The table lists bulk modulus, elastic constant C11, elastic constant C44 and Debye temperature for 11 crystals of the Cu3Au type, calculated with PBE in CP2K 2026.2.

```
crystal	bulk modulus (GPa)	C11 (GPa)	C44 (GPa)	elastic Debye temperature (K)
TaRh3	261	409.96	190	450.3
ZnPt3	214	275.79	98	272.9
Rh3Ge	209	243.00	99	316.3
Pd3Ge	156	203.19	66	297.7
ScPd3	147	199.74	84	339.6
Cu3Pd	150	187.76	71	324.3
Au3Pd	150	172.17	37	163.3
TaHg3	110	146.88	50	192.9
Ti3Ag	112	143.13	12	212.1
Zn3Au	95	119.57	10	151.9
LaIn3	49	82.78	28	211.6
```

- In most pairs of crystals, the one with the higher elastic constant C11 also has the higher bulk modulus.
- ScPd3 and Au3Pd go against this tendency. ScPd3 has the higher elastic constant C11 (199.74 GPa against 172.17 GPa), yet its bulk modulus is lower: 147 GPa against 150 GPa.
- Bulk modulus is highest for TaRh3, at 261 GPa, and lowest for LaIn3, at 49 GPa.